The following 9 crystals of space group Cmm2 were calculated with r2SCAN in the unnamed plane-wave code, and the table reports their volume per atom and formation energy.

| crystal | volume per atom (Å³) | formation energy (eV/atom) |
|---|---|---|
| AlGa3As2N2 | 16.239 | −0.34 |
| Y2Al3In3N8 | 13.984 | −0.95 |
| Ta2MoO8 | 13.819 | −2.69 |
| Nb2VWO8 | 11.219 | −2.62 |
| WSiGe2O8 | 9.498 | −1.99 |
| Y2ScAl2In3N8 | 12.077 | −0.90 |
| Cu3AsSe2S2 | 19.769 | −0.23 |
| Mn4Ni7Pt5 | 12.912 | −0.37 |
| Hf2TaWO8 | 12.064 | −2.96 |

The formation energies and volumes per atom broadly follow each other: where the formation energy is higher, the volume per atom is mostly larger too. The trend does not hold for WSiGe2O8 and Ta2MoO8. Although the formation energy of WSiGe2O8 is higher (−1.99 eV/atom compared with −2.69 eV/atom), its volume per atom of 9.498 Å³ is smaller than the 13.819 Å³ of Ta2MoO8.

Likewise, Mn4Ni7Pt5 has a higher formation energy than Y2Al3In3N8 (−0.37 eV/atom and −0.95 eV/atom, respectively), but a smaller volume per atom (12.912 Å³ and 13.984 Å³). Among the crystals listed, Cu3AsSe2S2 has the highest formation energy, at −0.23 eV/atom, while Hf2TaWO8 has the lowest, at −2.96 eV/atom.